**Calculated density of states near the Fermi level and minimum optical phonon frequency of crystals of two elements**

For 6 crystals of two elements, I computed the density of states near the Fermi level and minimum optical phonon frequency with the unnamed code at the r2SCAN level, and the results are collected in the following table.

| crystal | DOS within 0.2 eV of the Fermi level (states/eV per atom) | min. optical phonon at Γ (cm⁻¹) |
|---|---|---|
| Pt2Si (antifluorite) | 0.5 | 162 |
| PtIr (P4/mmm) | 1.3 | 139 |
| ZrAg (P4/nmm) | 0.5 | 125 |
| MgCu2 (cubic Laves) | 0.4 | 112 |
| RuMo (R-3m) | 1.0 | 107 |
| Th3Ge2 (P4/mbm) | 0.8 | 64 |

Among these crystals, the minimum optical phonon frequency reaches its maximum of 162 cm⁻¹ for Pt2Si and its minimum of 64 cm⁻¹ for Th3Ge2. Across this set, the density of states near the Fermi level gives no reliable indication of the minimum optical phonon frequency.